The values in the following table, the mean nearest-neighbour distance and density of 11 crystals of space group P6_3/mmc, were obtained from WC calculations in SIESTA. The mean atomic mass listed here follows from the formula and is not an outcome of the calculations.

| crystal | mean nearest-neighbour distance (Å) | density (g/cm³) | mean atomic mass (u) |
|---|---|---|---|
| RbO | 2.21 | 4.103 | 51 |
| NaCuAs | 2.61 | 4.444 | 54 |
| Ti4AlN3 | 2.17 | 4.840 | 33 |
| YN | 2.31 | 5.072 | 51 |
| NaAgAs | 2.81 | 5.947 | 69 |
| CuTe | 2.53 | 6.398 | 96 |
| NaAuAs | 2.76 | 7.303 | 98 |
| HfTiSi | 2.67 | 8.591 | 85 |
| HfBeSi | 2.34 | 8.605 | 72 |
| Mg2PtPb | 2.74 | 8.987 | 113 |
| MoN | 2.16 | 9.191 | 55 |

- Crystals with a higher density tend to have a higher mean atomic mass as well.
- Not every pair fits, however. Compared with CuTe, MoN has the higher density, 9.191 g/cm³ against 6.398 g/cm³, and still its mean atomic mass of 55 u is lower than the 96 u of CuTe.
- That CuTe is less dense than MoN despite its heavier atoms is explained by its larger volume per atom, 24.8 Å³ compared with 9.9 Å³. Because density equals the mean atomic mass over the volume per atom, the extra room wins.
- Among these crystals, RbO has the lowest density, 4.103 g/cm³, and MoN the highest, 9.191 g/cm³.
- The series NaCuAs 4.444 g/cm³, NaAgAs 5.947 g/cm³, NaAuAs 7.303 g/cm³ changes only one element, each time for the next one down the group, and the density grows with every step.